**Maximum shift of a host atom and outward shift of the neighbours across point defects in crystals that contain indium**

Here we have 6 point defects in crystals that contain indium, and for each one the table lists the maximum shift of a host atom and outward shift of the neighbours, which we calculated with PBE+D3 in CP2K.

| crystal | crystal structure | defect | max. shift of a host atom (Å) | mean outward shift of neighbours (Å) |
|---|---|---|---|---|
| Al2GaInSb4 | Pmm2 | Sb vacancy (next to 2 Al and 2 In), cell of 31 atoms | 0.7 | -0.3 |
| In2AsP | Pmm2 | P vacancy, +1% biaxial strain in the (100) plane, cell of 31 atoms | 0.3 | -0.3 |
| InSb3Te6 | R3m | Te vacancy (site 5 of 6), cell of 29 atoms | 0.2 | 0.0 |
| Al3In3P2N4 | P3m1 | In-on-Al antisite (next to 3 N and 1 P), cell of 36 atoms | 0.3 | 0.3 |
| In2TeC | R3m | In-on-Te antisite, −1% biaxial strain in the (0001) plane, cell of 28 atoms | 0.3 | -0.2 |
| InSb3Te3Se3 | P1 | Te vacancy (next to 2 In and 1 Sb), cell of 29 atoms | 1.5 | -0.3 |

There's a tendency here in the other direction. Where the outward shift of the neighbours is larger, the maximum shift of a host atom is usually smaller. If you compare the In-on-Al antisite in Al3In3P2N4 with the Te vacancy in InSb3Te6, it goes against the trend. The In-on-Al antisite in Al3In3P2N4 has the larger outward shift of the neighbours (0.3 Å against 0.0 Å), and still its maximum shift of a host atom (0.3 Å) is larger than that of the Te vacancy in InSb3Te6 (0.2 Å).